**Computed values for crystals of space group C222: lattice parameter c, mean nearest-neighbour distance, formation energy and lattice parameter b**

Using VASP 6.6.1 with SCAN, the lattice parameter c, mean nearest-neighbour distance, formation energy and lattice parameter b were calculated for 8 crystals of space group C222, and the results are gathered in the table.

| crystal | c (Å) | mean nearest-neighbour distance (Å) | formation energy (eV/atom) | b (Å) |
|---|---|---|---|---|
| Ti2NbAl6 | 6.9973 | 2.708 | -0.16 | 8.6352 |
| Ti2TaAl6 | 6.9747 | 2.700 | -0.12 | 8.4416 |
| Ti2Al6Mo | 6.8951 | 2.647 | -0.18 | 8.4398 |
| Y2Sc5InN8 | 6.5598 | 2.258 | -1.83 | 9.2251 |
| Y2Sc5GaN8 | 6.5064 | 2.253 | -1.82 | 9.1327 |
| AuPdSn8 | 6.5054 | 2.795 | -0.13 | 11.6277 |
| Y2Sc5AlN8 | 6.4812 | 2.232 | -1.94 | 9.0910 |
| Ti8SeC2S | 6.3851 | 2.159 | -0.57 | 9.3475 |

Of all entries, AuPdSn8 shows the largest lattice parameter b, 11.6277 Å, and Ti2Al6Mo the smallest, 8.4398 Å. Looking down the table, the crystals with a larger lattice parameter b mostly show a smaller lattice parameter c. Ti2NbAl6 does not fit this tendency: its lattice parameter b is larger than that of Ti2Al6Mo (8.6352 Å against 8.4398 Å), yet its lattice parameter c is larger (6.9973 Å against 6.8951 Å). We see a further exception when comparing Y2Sc5InN8 with Y2Sc5AlN8. The lattice parameter b is larger for Y2Sc5InN8 than for Y2Sc5AlN8 (9.2251 Å and 9.0910 Å), whereas the lattice parameter c of Y2Sc5InN8, 6.5598 Å, is larger than the 6.4812 Å of Y2Sc5AlN8. The series Y2Sc5AlN8 9.0910 Å, Y2Sc5GaN8 9.1327 Å, Y2Sc5InN8 9.2251 Å shows the lattice parameter b growing steadily as one element moves down its group.

These calculations cannot show whether all of the crystals here can be made, and a few of them exist only on paper so far.